For 18 crystals of space group Ccc2, we calculated the lattice parameter a, maximum atomic spin moment and lattice parameter b with PBE+U in VASP 6.6.1, and the results are collected in the table below.

```json
[
  {"crystal": "MgCoBO4", "a (Å)": 8.20, "max. spin moment of an atom (μB)": 2.92, "b (Å)": 14.640},
  {"crystal": "CaAlFeO4", "a (Å)": 8.22, "max. spin moment of an atom (μB)": 4.22, "b (Å)": 16.721},
  {"crystal": "CaMnBO4", "a (Å)": 8.23, "max. spin moment of an atom (μB)": 3.88, "b (Å)": 16.161},
  {"crystal": "CrCdBO4", "a (Å)": 8.39, "max. spin moment of an atom (μB)": 2.92, "b (Å)": 15.726},
  {"crystal": "CaCrBO4", "a (Å)": 8.41, "max. spin moment of an atom (μB)": 2.92, "b (Å)": 16.014},
  {"crystal": "MgCrBO4", "a (Å)": 8.46, "max. spin moment of an atom (μB)": 2.87, "b (Å)": 14.422},
  {"crystal": "CaFeBO4", "a (Å)": 8.51, "max. spin moment of an atom (μB)": 4.18, "b (Å)": 15.645},
  {"crystal": "CaNiBO4", "a (Å)": 8.52, "max. spin moment of an atom (μB)": 2.06, "b (Å)": 15.456},
  {"crystal": "MgGaFeO4", "a (Å)": 8.56, "max. spin moment of an atom (μB)": 4.26, "b (Å)": 16.275},
  {"crystal": "CaCoCO4", "a (Å)": 8.66, "max. spin moment of an atom (μB)": 2.60, "b (Å)": 15.431},
  {"crystal": "CaMnCO4", "a (Å)": 8.72, "max. spin moment of an atom (μB)": 4.49, "b (Å)": 15.820},
  {"crystal": "MgMnBO4", "a (Å)": 8.82, "max. spin moment of an atom (μB)": 3.84, "b (Å)": 14.382},
  {"crystal": "SrCrBO4", "a (Å)": 8.82, "max. spin moment of an atom (μB)": 2.98, "b (Å)": 15.715},
  {"crystal": "SrVBO4", "a (Å)": 8.84, "max. spin moment of an atom (μB)": 1.91, "b (Å)": 16.236},
  {"crystal": "SrFeBO4", "a (Å)": 8.86, "max. spin moment of an atom (μB)": 4.18, "b (Å)": 16.178},
  {"crystal": "FeHgBO4", "a (Å)": 8.86, "max. spin moment of an atom (μB)": 4.20, "b (Å)": 14.843},
  {"crystal": "SrNiBO4", "a (Å)": 8.92, "max. spin moment of an atom (μB)": 2.06, "b (Å)": 15.983},
  {"crystal": "SrNiCO4", "a (Å)": 9.30, "max. spin moment of an atom (μB)": 1.76, "b (Å)": 13.664}
]
```

SrNiCO4 shows the largest lattice parameter a in the set, 9.30 Å, and MgCoBO4 the smallest, 8.20 Å. In the present data, maximum atomic spin moment and lattice parameter a vary largely independently of each other. For MgCrBO4 8.46 Å, CaCrBO4 8.41 Å, SrCrBO4 8.82 Å, the steps down the group change the lattice parameter a in both directions.

Some of these crystals exist only on paper, and calculations of this kind cannot tell whether all of them can be made.